## Calculated Fermi velocities for crystals that contain carbon

This entry lists 19 crystals that contain carbon together with their Fermi velocities, which I obtained from PBEsol calculations in FLEUR. The geometries come from an earlier relaxation with PBE. Unlike the other columns, the mean atomic mass needs no calculation, since the formula fixes it.

```
crystal,structure,mean Fermi velocity (×10⁵ m/s),mean atomic mass (u)
TaVC2,R-3m,4.86,64
NbCrC2,P-6m2,3.00,42
MoSiC2,R3m,3.07,37
TiMoCN,P3m1,2.61,42
HfNbC2,P-6m2,2.98,74
ZrMoC2,R-3m,4.90,53
Ti2CN,R-3m,5.96,30
MoSiC2,P3m1,3.67,37
Nb2CN,P3m1,3.33,53
Ta2CN,P-6m2,3.90,97
In2CO,P4/mmm,7.99,64
TaWC2,P4/mmm,8.16,97
TiWCN,R3m,6.21,64
TaC,rock salt,9.44,96
NbVC2,P4/mmm,5.04,42
ZrNbC2,P4/mmm,6.66,52
Bi2TeC,Cm,4.43,139
SiC,WC type,10.83,20
TaC2,P6/mmm,7.69,68
```

SiC has the highest Fermi velocity in the table, 10.83 ×10⁵ m/s, and TiMoCN the lowest, 2.61 ×10⁵ m/s. I see no clear relation between the mean atomic mass and the Fermi velocity in this table. Mean Fermi velocity: 3.56 ×10⁵ m/s over the 4 crystals that contain molybdenum, 6.03 ×10⁵ m/s over the rest.